In this section I turn to 10 point defects in crystals that contain arsenic. Their change in volume per atom and distance to the site's neighbours, as listed below, come from calculations with SevenNet-l3i5 that I carried out in SevenNet.

<table>
<tr><th>crystal</th><th>crystal structure</th><th>defect</th><th>change in volume (%)</th><th>mean distance to neighbours (Å)</th></tr>
<tr><td>Al3B2As3P2</td><td>R3m</td><td>Si-doped, cell of 30 atoms</td><td>0.13</td><td>1.993</td></tr>
<tr><td>Zn2SiGeAs4</td><td>I-4</td><td>Fe-doped, cell of 32 atoms</td><td>-1.36</td><td>2.279</td></tr>
<tr><td>AlGaInAs3</td><td>P3m1</td><td>Si-doped, cell of 24 atoms</td><td>-2.58</td><td>2.406</td></tr>
<tr><td>InAs</td><td>zinc blende</td><td>12.5% Mn</td><td>-3.70</td><td>2.510</td></tr>
<tr><td>Al2InSbAs2</td><td>Imm2</td><td>Ga-doped, cell of 30 atoms</td><td>0.09</td><td>2.547</td></tr>
<tr><td>Al2In5AsP6</td><td>Imm2</td><td>Hg-doped, cell of 28 atoms</td><td>1.39</td><td>2.592</td></tr>
<tr><td>GaInAsP</td><td>Pmm2</td><td>12.5% Sn</td><td>0.07</td><td>2.613</td></tr>
<tr><td>In2AsN</td><td>Pmn2_1</td><td>25% S, +2.4% biaxial strain in the (001) plane</td><td>-0.67</td><td>2.656</td></tr>
<tr><td>AlAs</td><td>rock salt</td><td>Se-doped, cell of 54 atoms</td><td>-0.03</td><td>2.695</td></tr>
<tr><td>In3Sb2As</td><td>Imm2</td><td>25% S, −0.75% biaxial strain in the (100) plane</td><td>-1.82</td><td>2.706</td></tr>
</table>

- The largest distance to the site's neighbours in the table belongs to In3Sb2As with 25% S and the smallest to Si-doped Al3B2As3P2.
- The change in volume per atom gives little indication of the distance to the site's neighbours here. The two do not appear to be related in any clear way.
- Averaged over the 7 crystals that contain indium, the distance to the site's neighbours is 2.576 Å. For the remaining crystals the mean is 2.322 Å.